In this example, 6 crystals with the rutile structure are compared. Their elastic constant C13 and lattice parameter a were calculated with r2SCAN+D3(BJ), using VASP.

| crystal | C13 (GPa) | a (Å) |
|---|---|---|
| SeI2 | 2.9 | 8.046 |
| SI2 | 3.2 | 7.790 |
| Se2C | 5.5 | 5.593 |
| CS2 | 5.0 | 5.246 |
| TeO2 | 140.5 | 5.025 |
| PbO2 | 129.4 | 4.973 |

A higher elastic constant C13 mostly goes with a smaller lattice parameter a in this table, but not in every case. The trend does not hold everywhere. Compared with CS2, Se2C has a higher elastic constant C13 (5.5 GPa against 5.0 GPa), but its lattice parameter a is larger (5.593 Å against 5.246 Å). For TeO2, the elastic constant C13 is highest in the table, at 140.5 GPa. For SeI2, it is lowest, at 2.9 GPa.